## Elastic constant C12, longitudinal speed of sound and lattice parameter a of crystals of space group P6_3mc that contain carbon

For 9 crystals of space group P6_3mc that contain carbon I have computed the elastic constant C12, longitudinal speed of sound and lattice parameter a with PBEsol, using VASP 6.6.1. The results are collected in the table below.

| crystal | C12 (GPa) | longitudinal speed of sound (km/s) | a (Å) |
|---|---|---|---|
| CuTeCN | 28.78 | 4.0 | 4.271 |
| Si2PbC3 | 90.37 | 7.0 | 3.275 |
| AlInCO | 94.47 | 7.0 | 3.291 |
| Si2SnC3 | 99.50 | 8.7 | 3.237 |
| Si2GeC3 | 108.22 | 10.3 | 3.137 |
| SiC | 113.56 | 12.1 | 3.080 |
| TiSi2C3 | 115.82 | 9.5 | 3.139 |
| NbGaC2 | 124.52 | 6.4 | 3.436 |
| TaGaC2 | 130.24 | 5.4 | 3.440 |

Of the crystals in the table, SiC has the highest longitudinal speed of sound, 12.1 km/s, and CuTeCN the lowest, 4.0 km/s. Looking down the table, I see that the crystals with a higher longitudinal speed of sound mostly show a smaller lattice parameter a. Averaged over the 5 crystals that contain silicon, the longitudinal speed of sound is 9.5 km/s. For the remaining crystals the mean is 5.7 km/s.